### Computed lattice parameter c, band gap and mean nearest-neighbour distance of crystals of space group Fmm2 that contain cadmium

Calculations with PBEsol in the unnamed plane-wave code supplied the lattice parameter c, band gap and mean nearest-neighbour distance shown here for 7 crystals of space group Fmm2 that contain cadmium.

```
crystal       c (Å)  band gap (eV)  mean nearest-neighbour distance (Å)
LuVCd         10.31          0.000                                 2.89
Li2Cd2Pd3Pt9  15.48          0.000                                 2.71
CdCu2SnTe2S2  11.59          0.000                                 2.42
GaCd2AgSe2S2  11.35          0.633                                 2.41
Cd3Br3ClF2    11.25          1.932                                 2.38
Cd3BrCl3F2    10.63          2.271                                 2.35
CdCu2SiSe2S2  10.54          0.731                                 2.27
```

In general, a larger mean nearest-neighbour distance goes with a smaller band gap in this table. For Cd3Br3ClF2 (mean nearest-neighbour distance 2.38 Å, band gap 1.932 eV) and CdCu2SiSe2S2 (mean nearest-neighbour distance 2.27 Å, band gap 0.731 eV), the tendency fails: the larger mean nearest-neighbour distance belongs to Cd3Br3ClF2, yet its band gap is larger. Measured band gaps are usually larger than those calculated with PBEsol.